Below are 11 point defects in crystals that contain carbon with their density of states near the Fermi level and defect formation energy, as calculated in VASP with PBEsol.

| crystal | crystal structure | defect | DOS within 0.4 eV of the Fermi level (states/eV per atom) | defect formation energy (eV) |
|---|---|---|---|---|
| TaVC2 | P4/mmm | V-on-Ta antisite, cell of 32 atoms | 0.49 | 0.2 |
| Ta4CN | P-3m1 | N-on-C antisite, cell of 24 atoms | 0.37 | -0.9 |
| Nb2CN | R-3m | C-on-N antisite, cell of 28 atoms | 0.35 | 1.2 |
| Ta2Mo2CN3 | P3m1 | Ta-on-Mo antisite (next to 3 C and 3 N), cell of 32 atoms | 0.31 | -0.7 |
| Ti3WC4 | R-3m | C vacancy (next to 3 Ti and 3 W), cell of 31 atoms | 0.27 | 0.1 |
| Hf5C2N3 | R-3m | C vacancy, cell of 29 atoms | 0.26 | 1.8 |
| Ti4C3N | R-3m | C-on-N antisite, cell of 32 atoms | 0.20 | 2.1 |
| Si3GeC2 | Pmm2 | Si vacancy (site 2 of 4), cell of 23 atoms | 0.19 | 0.7 |
| Si5Ge2C | Pmm2 | C vacancy, cell of 31 atoms | 0.18 | 0.7 |
| ZrHf2CN2 | P3m1 | Zr vacancy, cell of 23 atoms | 0.16 | 5.0 |
| Si2GeC | P3m1 | Si-on-C antisite, +2% biaxial strain in the (0001) plane, cell of 36 atoms | 0.13 | -1.5 |

In terms of density of states near the Fermi level, the Si-on-C antisite in Si2GeC sits at the low end with 0.13 states/eV per atom and the V-on-Ta antisite in TaVC2 at the high end with 0.49 states/eV per atom. For these crystals, knowing the density of states near the Fermi level tells you little about the defect formation energy. The defects are neutral, and their energies are for atoms exchanged with the pure elements.